**Crystals that contain tellurium: maximum atomic spin moments**

I calculated the maximum atomic spin moments of 8 crystals that contain tellurium with PBEsol in GPAW 26.7.0, and the table below lists the results. Unlike the other columns, the mean atomic mass is not computed but read off the formula.

| crystal | structure | mean atomic mass (u) | max. spin moment of an atom (μB) |
|---|---|---|---|
| VTeF2 | P4/mmm | 54 | 1.4 |
| Co3Ge2Te2 | R-3m | 82 | 0.2 |
| Co2Te3O8 | C2/c | 48 | 2.5 |
| Mn3RuTe8 | R-3 | 107 | 1.3 |
| Sr2FeTeO6 | Fm-3m | 45 | 3.6 |
| MnCuTeSe | R3m | 81 | 3.7 |
| RbMnTe2 | I-4m2 | 99 | 3.7 |
| CrCdTe2 | R3m | 105 | 3.4 |

There is no clear trend linking the maximum atomic spin moment to the mean atomic mass across these rows.